## Computed change in volume per atom and distance to the site's neighbours for a set of point defects in crystals that contain aluminium

Listed below are 8 point defects in crystals that contain aluminium, each with its change in volume per atom and distance to the site's neighbours as calculated with LDA in Quantum ESPRESSO 7.5.

```
crystal     crystal structure                      defect  change in volume (%)  mean distance to neighbours (Å)
Al7InN8                  P3m1                     12.5% C                   1.3                           1.9693
Nb3Al2Mo3                Pmm2                      25% Ge                  -0.4                           2.7863
AlCuSe2                 I-42d  Be-doped, cell of 32 atoms                  -2.0                           2.2229
Sc2Al2InN5                R3m  Zn-doped, cell of 40 atoms                   0.7                           2.1648
AlGa2AsP2                P3m1                      25% Sn                   5.7                           2.6214
AlW3C2               P6_3/mmc                      25% Ga                  -0.2                           2.8857
Al                        fcc                     3.7% Cd                   1.4                           2.8587
AlInO3                    R3c  Ga-doped, cell of 40 atoms                  -1.1                           2.0290
```

Across these crystals, the distance to the site's neighbours does not follow the change in volume per atom in any evident way. Of the crystals listed, AlGa2AsP2 with 25% Sn has the largest change in volume per atom, 5.7 %, and Be-doped AlCuSe2 the smallest, -2.0 %.